**Density of states near the Fermi level and change in volume per atom of point defects in crystals that contain nickel**

The table below lists the density of states near the Fermi level and change in volume per atom of 14 point defects in crystals that contain nickel, all calculated with PBE in the unnamed code.

```
crystal      crystal structure                                             defect  DOS within 0.4 eV of the Fermi level (states/eV per atom)  change in volume (%)
TiNi                    P2_1/m    25% Ag, −1.5% biaxial strain in the (010) plane                                                       1.12                   5.7
NiSi                     P2_13                                           6.25% Al                                                       0.43                   2.5
Ti2CoNiSi8                Cmmm                         Zr-doped, cell of 24 atoms                                                       0.38                   1.9
Co2Ni2Si7Ge               Fmm2                         As-doped, cell of 24 atoms                                                       0.23                   1.6
NiAgO2                    R-3m                                           14.3% Ge                                                       0.41                   1.3
Ni3Cu2AgSn2               Cmmm                                             25% Zn                                                       0.45                   1.1
NiB                       Cmcm                                           8.33% Cu                                                       0.35                   0.9
FeNi6                     R-3m                                           4.17% Mn                                                       1.34                   0.7
Co2NiSi6                 P-3m1                                           12.5% Mn                                                       0.31                   0.6
Al3NiCu2                  P2/m                         Fe-doped, cell of 24 atoms                                                       0.29                  −0.2
NiPtSi2                 Pmn2_1                                           12.5% Fe                                                       0.30                  −0.3
Ni2AgSn                   R-3m  12.5% Cu, +1.6% biaxial strain in the (111) plane                                                       0.60                  −0.5
CoNiPt                    P3m1                         Al-doped, cell of 27 atoms                                                       1.20                  −0.9
NiSi2                 fluorite                         Co-doped, cell of 24 atoms                                                       0.26                  −1.1
```

Within this table, the density of states near the Fermi level and the change in volume per atom show no clear relation to each other. At one end of the range stands TiNi with 25% Ag, with a change in volume per atom of 5.7 %, and at the other Co-doped NiSi2, with −1.1 %.